A table of Fermi velocities for crystals that contain indium

For 10 crystals that contain indium, the Fermi velocities were calculated with PW91 using VASP 6.6.1, and the results are collected in the following table. Relaxed structures were taken from a prior step with PBE. No calculation is needed for the mean atomic mass, which is given by the formula.

<table>
<tr><th>crystal</th><th>structure</th><th>mean atomic mass (u)</th><th>mean Fermi velocity (×10⁵ m/s)</th></tr>
<tr><td>ScInBiN</td><td>P3m1</td><td>96</td><td>4.1</td></tr>
<tr><td>InBi</td><td>NiAs type</td><td>162</td><td>7.7</td></tr>
<tr><td>AlIn</td><td>P4/mmm</td><td>71</td><td>14.5</td></tr>
<tr><td>InBi</td><td>R-3m</td><td>162</td><td>10.6</td></tr>
<tr><td>AlIn</td><td>rock salt</td><td>71</td><td>12.8</td></tr>
<tr><td>InAg3</td><td>Cu3Au type</td><td>110</td><td>11.8</td></tr>
<tr><td>AlIn</td><td>Cmcm</td><td>71</td><td>6.0</td></tr>
<tr><td>GaInBi2</td><td>R-3m</td><td>151</td><td>9.1</td></tr>
<tr><td>InBi</td><td>CsCl type</td><td>162</td><td>10.9</td></tr>
<tr><td>LiInO</td><td>P4/mmm</td><td>46</td><td>7.5</td></tr>
</table>

AlIn (P4/mmm) has the highest Fermi velocity in the table, 14.5 ×10⁵ m/s, and ScInBiN the lowest Fermi velocity, 4.1 ×10⁵ m/s. Comparing Fermi velocity with mean atomic mass across the table reveals no clear pattern.